The following table gives formation energy and density of states near the Fermi level for 11 crystals that contain silver. These are calculated values, obtained with SIESTA at the PBEsol level. Mean atomic masses are taken from the formulae rather than from the calculations.

| crystal | structure | formation energy (eV/atom) | mean atomic mass (u) | DOS within 0.2 eV of the Fermi level (states/eV per atom) |
|---|---|---|---|---|
| AgSn2Pb2 | Ccc2 | 0.043 | 151.94 | 0.493 |
| GaAg3Au3Sb | R3m | 0.008 | 138.25 | 0.253 |
| AgMo | P2_1/m | 0.399 | 101.91 | 0.527 |
| InAg2IN2 | I-4m2 | 0.379 | 80.91 | 0.316 |
| Ni4CuAgSn2 | R3m | 0.041 | 80.45 | 0.566 |
| AlCuAg2 | P4/mmm | -0.064 | 76.57 | 0.286 |
| CaAg | Cmcm | -0.277 | 73.97 | 0.564 |
| AgWO3 | cubic perovskite | -1.633 | 67.94 | 0.219 |
| AlCu2Ag | P-3m1 | 0.008 | 65.49 | 0.274 |
| AlCoAg | I4mm | -0.079 | 64.59 | 0.494 |
| NiAgO2 | P-4m2 | -0.490 | 49.64 | 0.682 |

In this table there is no clear relationship between mean atomic mass and density of states near the Fermi level. Although the mean atomic mass of AlCu2Ag (65.49 u) is close to that of AlCoAg (64.59 u), their densities of states near the Fermi level differ markedly: 0.274 states/eV per atom against 0.494 states/eV per atom.